Using CP2K with LDA, the maximum atomic spin moments were calculated for 16 crystals that contain titanium, and the table below gives the values. Relaxed structures were taken from a prior step with PBE. The mean atomic mass in the table is not a result of the calculations but follows from the formula.

| crystal | max. spin moment of an atom (μB) | mean atomic mass (u) |
|---|---|---|
| TiFeBi2O6 (Amm2) | 3.7 | 62 |
| LaTiO3 (P-3m1) | 0.0 | 47 |
| La2TiFeO6 (P4/mmm) | 3.2 | 48 |
| TiCo4Ge (P-6m2) | 0.0 | 59 |
| Ti2CoSi (F-43m) | 1.7 | 46 |
| Ti3VO8 (P-4m2) | 1.0 | 27 |
| Na2Ti2Sb2O (I4/mmm) | 0.0 | 57 |
| TiSnPb3C3 (P3m1) | 2.1 | 103 |
| Ti2GaCuO6 (P4/mmm) | 0.0 | 32 |
| ZrTiNi2O6 (R3) | 1.5 | 35 |
| TiVO4 (Cm) | 1.1 | 27 |
| TiFe2BiO6 (R3) | 3.8 | 46 |
| TiMnO3 (R-3) | 4.6 | 30 |
| LaTiAl2O6 (I-42m) | 1.0 | 34 |
| Ti3Co3SiGe2 (P-62m) | 0.1 | 55 |
| Ti2Al2Cu3Ag (Pm) | 0.0 | 56 |

The 3 crystals that contain iron have a mean maximum atomic spin moment of 3.6 μB, the others one of 1.0 μB. Here, mean atomic mass and maximum atomic spin moment vary without any clear connection between them.

Calculations of this kind do not show whether all of these crystals can be made, and some of them exist only on paper.